Computed volume per atom, longitudinal speed of sound and Poisson's ratio of selected crystals that contain nickel

The volume per atom, longitudinal speed of sound and Poisson's ratio shown for the following 8 crystals that contain nickel were obtained by calculation, with MACE-MPA-0 as the method and MACE as the code.

| crystal | structure | volume per atom (Å³) | longitudinal speed of sound (km/s) | Poisson's ratio |
|---|---|---|---|---|
| Al5Ni | C2/m | 14.850 | 6.14 | 0.38 |
| TiAlNi2 | Heusler | 12.710 | 6.04 | 0.34 |
| Ni4Pt4Si5Ge3 | Pm | 14.346 | 4.88 | 0.32 |
| TiAlNi4 | F-43m | 12.322 | 6.06 | 0.31 |
| Ni2Pd | I4/mmm | 12.522 | 5.48 | 0.31 |
| NiIr3 | Cu3Au type | 13.797 | 5.42 | 0.29 |
| Fe2Co3Ni3 | P-4m2 | 11.251 | 5.88 | 0.29 |
| MgNiO2 | P-3m1 | 9.676 | 7.92 | 0.24 |

The Poisson's ratio ranges from 0.24 for MgNiO2 to 0.38 for Al5Ni. In most cases, a crystal whose Poisson's ratio is higher also has a larger volume per atom.

One exception is TiAlNi4. Its Poisson's ratio of 0.31 is higher than the 0.29 of NiIr3, but its volume per atom, 12.322 Å³, is smaller than that of NiIr3, 13.797 Å³. The mean Poisson's ratio is 0.34 among the 3 crystals that contain aluminium and 0.29 among those that do not.